### Crystals that contain bromine and their calculated minimum direct gaps

Calculations with HSE06 in PySCF give the minimum direct gaps for the 10 crystals that contain bromine in the table below. The atomic positions and cell shapes come from an earlier relaxation with PBE+D3(BJ). Note the difference in origin: the mean atomic mass follows from the formula, while the other values were calculated.

```
crystal            minimum direct gap (eV)  mean atomic mass (u)
CaBr2 (Pnnm)                           5.8                 66.63
CaBr2 (CdI2 type)                      5.7                 66.63
CaBr2 (rutile)                         5.7                 66.63
CdHgBr4 (P-4m2)                        2.6                105.44
AuBr (P4_2/ncm)                        2.2                138.44
SiPBr (Ima2)                           1.9                 46.32
CuBr (P4/nmm)                          1.7                 71.72
Ti2BrN2Cl (Pmm2)                       1.6                 39.85
CuBiI2Br2 (P2/m)                       0.8                114.36
Zn2PBr (P3m1)                          0.5                 60.41
```

Of all the crystals in the table, CaBr2 (Pnnm) has the largest minimum direct gap, 5.8 eV, and Zn2PBr the smallest, 0.5 eV. We find no clear connection between the minimum direct gap and the mean atomic mass of these crystals.